The table lists electron affinity, mean nearest-neighbour distance and minimum direct gap for 14 films that contain antimony, calculated with r2SCAN in the unnamed plane-wave code.

| crystal | crystal structure | film | electron affinity (eV) | mean nearest-neighbour distance (Å) | minimum direct gap (eV) |
|---|---|---|---|---|---|
| KNa2SbS4(001) | I-42m | 7.8 Å | 3.6 | 2.5845 | 2.882 |
| Al3SbAs2(11-20) | P3m1 | 4.1 Å | 3.6 | 2.4290 | 2.270 |
| Ga3InSb2As2(11-20) | P3m1 | 4.3 Å | 3.8 | 2.4765 | 1.727 |
| AlIn4Sb5(010) | Cm | 9.1 Å | 3.8 | 2.7619 | 1.201 |
| InSb(110) | zinc blende | 9.3 Å | 3.8 | 2.8237 | 1.094 |
| Ga5Sb3As2(100) | Imm2 | 8.4 Å | 3.9 | 2.5194 | 1.040 |
| GeSnSb2Te5(010) | Cm | 6.2 Å | 3.7 | 2.7818 | 1.022 |
| GaIn4Sb5(100) | I-4m2 | 4.6 Å | 4.0 | 2.7458 | 0.989 |
| ZnSb(001) | Pbca | 12.1 Å | 4.2 | 2.5989 | 0.893 |
| GaHgSbTe(11-20) | R3m | 6.6 Å | 4.6 | 2.6595 | 0.868 |
| In5Sb2AsP2(010) | Cm | 6.5 Å | 4.4 | 2.6171 | 0.840 |
| Ga3In3Sb2As4(010) | Cm | 19.2 Å | 4.2 | 2.5416 | 0.548 |
| AgSbSe(010) | Pnma | 4.3 Å | 4.6 | 2.5456 | 0.518 |
| AlGaSbP(11-20) | R3m | 6.3 Å | 4.9 | 2.4263 | 0.458 |

Of all entries, KNa2SbS4(001) has the largest minimum direct gap, 2.882 eV, and AlGaSbP(11-20) the smallest minimum direct gap, 0.458 eV. On the whole, minimum direct gap runs against electron affinity: the larger the electron affinity, the smaller the minimum direct gap, with exceptions.

Compare Ga3InSb2As2(11-20) and GeSnSb2Te5(010). Ga3InSb2As2(11-20) has a larger electron affinity (3.8 eV vs 3.7 eV), but its minimum direct gap is larger: 1.727 eV vs 1.022 eV. GaHgSbTe(11-20) and Ga3In3Sb2As4(010) give another counterexample. The electron affinity of GaHgSbTe(11-20), 4.6 eV, is larger than the 4.2 eV of Ga3In3Sb2As4(010), while the minimum direct gap of GaHgSbTe(11-20), 0.868 eV, is larger than the 0.548 eV of Ga3In3Sb2As4(010).